**Crystals of space group Pmm2 that contain arsenic: calculated transverse speed of sound and lattice parameter a**

The transverse speed of sound and lattice parameter a in this table belong to 12 crystals of space group Pmm2 that contain arsenic and result from calculations with PBEsol in the unnamed code.

\begin{tabular}{lrr}
\hline
crystal & transverse speed of sound (km/s) & a (Å) \\
\hline
TaWMo2As4 & 3.2 & 3.32 \\
AlInAsP & 2.9 & 4.06 \\
Al3SbAsP & 3.2 & 4.08 \\
Al3InSbAsP2 & 3.0 & 4.09 \\
AlTlAsP & 2.3 & 4.10 \\
Ga6Sb3AsP2 & 2.7 & 4.11 \\
Al6Sb3AsP2 & 3.1 & 4.14 \\
AlGaSbAs & 2.7 & 4.17 \\
Al2In2SbAsP2 & 2.7 & 4.18 \\
AlIn3SbAsP2 & 2.5 & 4.25 \\
AlGa3Bi3As & 1.9 & 4.35 \\
In6Sb3AsP2 & 2.1 & 4.41 \\
\hline
\end{tabular}

As the transverse speed of sound rises, the lattice parameter a tends to fall. AlGaSbAs does not fit this tendency: its transverse speed of sound is higher than that of AlTlAsP (2.7 km/s against 2.3 km/s), yet its lattice parameter a is larger, 4.17 Å against 4.10 Å.